# Sheets that contain bismuth: calculated ionisation energy and electron affinity

For 11 sheets that contain bismuth, the following table gives the ionisation energy and electron affinity. These values come from calculations with PBE0@PBE, carried out in GPAW 26.7.0. Before these calculations, the crystal structures had been relaxed with a different method, namely PBE+D3(BJ).

\begin{tabular}{lrrr}
\hline
crystal & form & ionisation energy (eV) & electron affinity (eV) \\
\hline
LiBiCl4 & single layer & 8.498 & 3.9 \\
BiI3 & 3 layers & 7.197 & 3.4 \\
Bi2Se3 & single layer & 6.624 & 4.5 \\
InBiSe3 & 2 layers & 6.198 & 4.7 \\
Bi2TeSe2 & 2 layers & 6.085 & 4.4 \\
Bi2Te3 & single layer & 6.023 & 3.9 \\
BiSbTeSe2 & 2 layers & 5.746 & 4.3 \\
Bi4Te2Se3S & 2 layers & 5.680 & 4.5 \\
Bi2Te2Se & 3 layers & 5.380 & 4.4 \\
BiSbTe2Se & 2 layers & 5.282 & 4.1 \\
BiSbTe3 & 2 layers & 5.169 & 4.0 \\
\hline
\end{tabular}

The electron affinity does not appear to follow the ionisation energy in any clear way for these crystals.